Values of maximum atomic spin moments for 8 crystals of three elements. They were calculated in SIESTA with LDA. Geometries were not relaxed here. They were taken from a relaxation with PBEsol. Unlike the other columns, the mean atomic mass is derived from the formula.

| crystal | structure | mean atomic mass (u) | max. spin moment of an atom (μB) |
|---|---|---|---|
| Co3Pt4Sn4 | P3m1 | 130.2 | 0.1 |
| CoRu5Sn6 | C2/m | 106.4 | 1.0 |
| Fe2PdPt | Pmm2 | 103.3 | 3.0 |
| Mn2GaPt | Pmmm | 93.7 | 3.0 |
| MnNiSb | half-Heusler | 78.5 | 3.7 |
| ScMn2S3 | Immm | 41.8 | 4.1 |
| MnSnO3 | R3c | 44.3 | 4.3 |
| KMnF3 | cubic perovskite | 30.2 | 4.5 |

A larger maximum atomic spin moment mostly goes with a lower mean atomic mass in this table. MnSnO3 goes against this: its maximum atomic spin moment is larger than that of ScMn2S3 (4.3 μB against 4.1 μB), yet its mean atomic mass is higher (44.3 u against 41.8 u).